Minimum optical phonon frequency, mean nearest-neighbour distance and maximum zone-centre phonon frequency without LO shift computed for crystals of 5 elements

Calculated values of minimum optical phonon frequency, mean nearest-neighbour distance and maximum zone-centre phonon frequency without LO shift for 11 crystals of 5 elements follow. Method: MACE-MPA-0, program: MACE.

| crystal | structure | min. optical phonon at Γ (cm⁻¹) | mean nearest-neighbour distance (Å) | max. phonon at Γ, no LO shift (cm⁻¹) |
|---|---|---|---|---|
| KCaNbPbO6 | F-43m | -202.97 | 2.2035 | 788 |
| CaNbFePbO6 | F-43m | -193.04 | 2.1711 | 707 |
| KLaHfRuO6 | F-43m | -176.38 | 2.1691 | 777 |
| Sr2ZrSnS2O4 | I4/m | -134.86 | 2.3510 | 555 |
| HfAl4Si2GeO14 | Cm | -84.46 | 1.7340 | 1090 |
| Ba2Ca2ZnPd3O8 | P4/mmm | -82.12 | 2.1412 | 760 |
| BaSrZrNbO6 | Pmmm | -63.66 | 2.2403 | 621 |
| Ba2Sc4ZrNbO12 | Pm | 70.45 | 2.1562 | 648 |
| CaMg5GeSnO2 | Amm2 | 71.55 | 2.3478 | 351 |
| Li2In2SiGe3O12 | P1 | 88.50 | 1.7943 | 928 |
| Zn2Al2GaInO8 | Pm | 90.89 | 1.9457 | 645 |

As a rule, the entries with larger mean nearest-neighbour distances show lower maximum zone-centre phonon frequencies without LO shift. Compare KCaNbPbO6 with Zn2Al2GaInO8: mean nearest-neighbour distance 2.2035 Å and 1.9457 Å, maximum zone-centre phonon frequency without LO shift 788 cm⁻¹ and 645 cm⁻¹. Here the larger mean nearest-neighbour distance comes with the higher maximum zone-centre phonon frequency without LO shift. Phonon table: negative frequencies stand for imaginary ones. Where they appear, the structure is not stable in this arrangement.